The Young's modulus, mean nearest-neighbour distance and minimum optical phonon frequency shown for the following 13 crystals of space group Pm were obtained by calculation, with MACE-MPA-0+D3(BJ) as the method and MACE 0.3.16 as the code.

```
crystal       Young's modulus (GPa)  mean nearest-neighbour distance (Å)  min. optical phonon at Γ (cm⁻¹)
ZrZnAl2N4                     185.9                                 1.93                           115.39
In7BAs2P6                      69.3                                 2.43                            37.43
NiPtRu2Ge4                    184.2                                 2.43                            86.99
ZrPtSe2S2                      55.8                                 2.48                            80.61
GaIn3Sb4                       52.1                                 2.74                            32.16
Ga8Te2Se5S                     49.0                                 2.46                            20.98
Ga2In2As3N                     69.0                                 2.29                            46.69
ZrHfTi2S8                      92.8                                 2.48                            76.15
Bi2Sb2Te5S                     40.8                                 2.94                            42.10
LaLuY2O6                      125.9                                 2.26                            76.91
Ga2In6Te3Se5                   33.7                                 2.65                            15.70
W3MoTe3Se5                     85.5                                 2.58                            22.08
Zn3BeCd4Se8                    50.0                                 2.45                            23.74
```

- Among these crystals, ZrZnAl2N4 has the highest Young's modulus (185.9 GPa) and Ga2In6Te3Se5 the lowest (33.7 GPa).
- On the whole, the minimum optical phonon frequency and the Young's modulus rise together: a higher minimum optical phonon frequency mostly goes with a higher Young's modulus.
- For Bi2Sb2Te5S and W3MoTe3Se5, the relation is reversed. The minimum optical phonon frequency of Bi2Sb2Te5S is higher (42.10 cm⁻¹ against 22.08 cm⁻¹), but its Young's modulus is lower (40.8 GPa against 85.5 GPa).
- ZrPtSe2S2 and In7BAs2P6 likewise depart from the pattern. The minimum optical phonon frequency is higher for ZrPtSe2S2 (80.61 cm⁻¹) than for In7BAs2P6 (37.43 cm⁻¹), whereas the Young's modulus is lower for ZrPtSe2S2 (55.8 GPa) than for In7BAs2P6 (69.3 GPa).
- The 4 crystals that contain gallium have a mean Young's modulus of 51.0 GPa, while the others have a mean of 98.9 GPa.